# Calculated density, mean nearest-neighbour distance and formation energy for crystals that contain chromium

For 15 crystals that contain chromium, we calculated the density, mean nearest-neighbour distance and formation energy with PBEsol, running VASP. Here is what came out. The mean atomic mass is given by the formula of each crystal and is not an output of the calculations.

\begin{tabular}{lrrrrr}
\hline
crystal & structure & density (g/cm³) & mean nearest-neighbour distance (Å) & formation energy (eV/atom) & mean atomic mass (u) \\
\hline
TaCrAl10 & P312 & 4.6 & 2.7124 & -0.136 & 42 \\
MnCrCoRh & P4/nmm & 9.1 & 2.5112 & 0.104 & 67 \\
CrFeCo4Ge2 & R-3m & 8.9 & 2.4286 & -0.176 & 61 \\
Cr3Ge & Cmmm & 7.9 & 2.4091 & 0.171 & 57 \\
Zr2Ta3CrN6 & P3m1 & 11.0 & 2.1866 & -1.145 & 72 \\
Nb7CrN8 & P-3m1 & 8.2 & 2.1718 & -1.134 & 51 \\
NbCrMo2N4 & P-6m2 & 8.5 & 2.1210 & -0.788 & 49 \\
Hf2Nb2CrN5 & I4/mmm & 10.5 & 2.1136 & -1.367 & 66 \\
Cr8BC3 & P422 & 7.3 & 2.1097 & -0.136 & 39 \\
CrMo7N8 & P3m1 & 9.0 & 2.0998 & -0.636 & 52 \\
ZnCr3N & Pm-3m & 7.3 & 2.0412 & -0.246 & 47 \\
Sr2CrCoO6 & P4/mmm & 5.9 & 2.0219 & -2.178 & 38 \\
Ti2Cr2CN3 & Cmmm & 5.9 & 2.0086 & -1.055 & 32 \\
NbCrTe2O10 & P4 & 5.3 & 1.8202 & -1.529 & 40 \\
Cr3MoO12 & P4mm & 3.3 & 1.6885 & -1.618 & 28 \\
\hline
\end{tabular}

On the whole, the mean nearest-neighbour distance follows the formation energy upward, although some crystals may not fit the trend. Compare ZnCr3N with Zr2Ta3CrN6. The formation energy is higher for ZnCr3N (-0.246 eV/atom against -1.145 eV/atom), but the mean nearest-neighbour distance of ZnCr3N is smaller (2.0412 Å against 2.1866 Å).